# Mean nearest-neighbour distance and band gap of crystals that contain chlorine

The table below has 12 crystals that contain chlorine in it. The columns are mean nearest-neighbour distance and band gap. None of it is measured. It all comes from PBE runs in VASP 6.6.1.

| crystal | structure | mean nearest-neighbour distance (Å) | band gap (eV) |
|---|---|---|---|
| Na6IClO2 | P4/mmm | 2.49 | 1.98 |
| GePbCl4 | R-3m | 2.88 | 2.98 |
| AuCl | P6_3/mmc | 2.48 | 0.00 |
| LaY3Cl12 | P-6 | 2.78 | 3.85 |
| CsPbBrCl2 | P4/mmm | 3.13 | 1.87 |
| KNa3Cl4 | Pm-3m | 2.95 | 4.73 |
| CsCaBrCl2 | P4/mmm | 2.99 | 4.92 |
| Li6CuCl8 | Fm-3m | 2.52 | 0.00 |
| Cs2CuAsCl6 | Fm-3m | 2.78 | 0.55 |
| TiBrCl | Fddd | 2.73 | 0.84 |
| KLaCl4 | R-3m | 2.93 | 4.02 |
| Tl2PdCl4 | P4/mmm | 2.62 | 1.10 |

Put the band gap next to the mean nearest-neighbour distance. Mostly, when one goes up, so does the other. But look at Na6IClO2 and Cs2CuAsCl6. Na6IClO2 has the larger band gap, 1.98 eV against 0.55 eV. Yet its mean nearest-neighbour distance is smaller: 2.49 Å against 2.78 Å.

Another exception is LaY3Cl12 and CsPbBrCl2. Of the two, LaY3Cl12 has the larger band gap, 3.85 eV to 1.87 eV. Yet the mean nearest-neighbour distance of LaY3Cl12 is smaller, 2.78 Å to 3.13 Å. The mean nearest-neighbour distance runs from 2.48 Å for AuCl up to 3.13 Å for CsPbBrCl2.